## Fermi velocities of crystals that contain germanium

Calculated Fermi velocities of 13 crystals that contain germanium. Method PBEsol, program FLEUR. Mean atomic mass comes from the formula alone.

```
crystal      structure  mean atomic mass (u)  mean Fermi velocity (×10⁵ m/s)
Li2CuGe          F-43m                    38                           9.437
CoSiGe    half-Heusler                    53                           6.508
MnFe2Ge        Heusler                    60                           1.365
TiGe          P6_3/mmc                    60                           3.154
Mn2CoGe          F-43m                    60                           1.243
FeCo2Ge        Heusler                    62                           2.533
NiGe         CsCl type                    66                           6.433
MgZnAgGe         F-43m                    68                           9.789
Ge2SnAs           Pmm2                    85                           9.596
GeSnPbC           P3m1                   103                           3.869
ZrTaGe2         P4/mmm                   104                           4.578
HgGeTeS         P4/mmm                   108                           7.171
PtMoGe            I4mm                   121                           4.524
```

No clear link between mean atomic mass and Fermi velocity appears here. Fermi velocity is highest for MgZnAgGe (9.789 ×10⁵ m/s) and lowest for Mn2CoGe (1.243 ×10⁵ m/s).

Some of these crystals exist only on paper, and calculations of this kind cannot tell whether they can be made.